For 17 crystals of space group P-6m2, the minimum optical phonon frequency, transverse speed of sound and elastic constant C44 given below were obtained from PBEsol calculations performed in the unnamed code.

```
crystal,min. optical phonon at Γ (cm⁻¹),transverse speed of sound (km/s),C44 (GPa)
NbAlC2,236.1,4.913,84.84
VMo3N4,117.8,4.976,167.51
Zr2TiNbN4,116.4,4.587,116.04
Ta3VN4,106.6,4.359,247.04
Cr3Ge2,106.3,3.115,58.31
TaWCN,105.9,4.003,250.50
ZrTaNb2N4,101.5,4.482,182.85
SrCdSi,93.6,2.496,25.23
VRuGe,79.6,2.790,43.45
Ti4InGeC2,77.3,4.287,110.35
ZrAlWC,63.8,3.504,124.26
HfAlWC,58.2,3.208,135.62
InAu2Sn,57.8,1.379,39.03
TiTaCN,50.2,3.446,48.39
Ag2AuPd,44.7,1.776,36.18
AlGaIn2Se6,-119.6,1.892,29.08
Sc2GaInO6,-135.0,3.545,77.16
```

With 236.1 cm⁻¹, NbAlC2 shows the highest minimum optical phonon frequency of the crystals listed, whereas Sc2GaInO6 shows the lowest minimum optical phonon frequency, −135.0 cm⁻¹. For the majority of entries, a higher minimum optical phonon frequency is accompanied by a higher transverse speed of sound. The tendency does not hold for SrCdSi relative to Sc2GaInO6: with 93.6 cm⁻¹ against −135.0 cm⁻¹, SrCdSi has the higher minimum optical phonon frequency, but its transverse speed of sound of 2.496 km/s is lower than that of Sc2GaInO6, 3.545 km/s. The phonon frequencies in the table follow the usual convention: an imaginary frequency is reported as a negative number. A structure with such a frequency is not stable in this form.